Calculations with Quantum ESPRESSO at the rev-vdW-DF2 level yielded the distance to the site's neighbours and change in volume per atom reported below for 12 point defects in crystals that contain selenium.

\begin{tabular}{lrrrr}
\hline
crystal & crystal structure & defect & mean distance to neighbours (Å) & change in volume (\%) \\
\hline
WMoSe4 & P-6m2 & 25\% Sb & 2.8713 & 3.469 \\
Mo2SeS3 & P3m1 & Cl-doped, cell of 24 atoms & 2.5000 & -1.230 \\
WMo2Se2S4 & P3m1 & As-doped, cell of 36 atoms & 2.5494 & -1.011 \\
InSe & R3m & Br-doped, cell of 28 atoms & 2.8596 & 1.850 \\
WMoSe2S2 & P3m1 & Sc-doped, cell of 24 atoms & 2.5513 & 1.909 \\
MoSeS & P-3m1 & Sb-doped, cell of 36 atoms & 2.7737 & 1.419 \\
TiPtTe2Se2 & Pm & P-doped, cell of 24 atoms & 2.4551 & -3.156 \\
Sb4Te5Se & R3m & 6.67\% As & 2.7802 & -1.774 \\
NbW3Se6S2 & P3m1 & Te-doped, cell of 36 atoms & 2.7201 & 1.137 \\
Mo2Te3Se & Pmm2 & P-doped, cell of 24 atoms & 2.3887 & -2.266 \\
NbW3SeS7 & P3m1 & 14.3\% Sb & 2.9106 & 2.966 \\
Ti3MoTe4Se4 & P3m1 & 6.25\% Bi & 3.0327 & -0.193 \\
\hline
\end{tabular}

- The distance to the site's neighbours is largest for Ti3MoTe4Se4 with 6.25% Bi (3.0327 Å) and smallest for P-doped Mo2Te3Se (2.3887 Å).
- Across the table, the change in volume per atom generally follows the distance to the site's neighbours: where the distance to the site's neighbours is larger, the change in volume per atom is usually larger too.
- For Ti3MoTe4Se4 with 6.25% Bi and Sc-doped WMoSe2S2 the tendency does not hold. With 3.0327 Å, the distance to the site's neighbours of Ti3MoTe4Se4 with 6.25% Bi is larger than the 2.5513 Å of Sc-doped WMoSe2S2, yet its change in volume per atom, -0.193 %, is smaller than 1.909 %.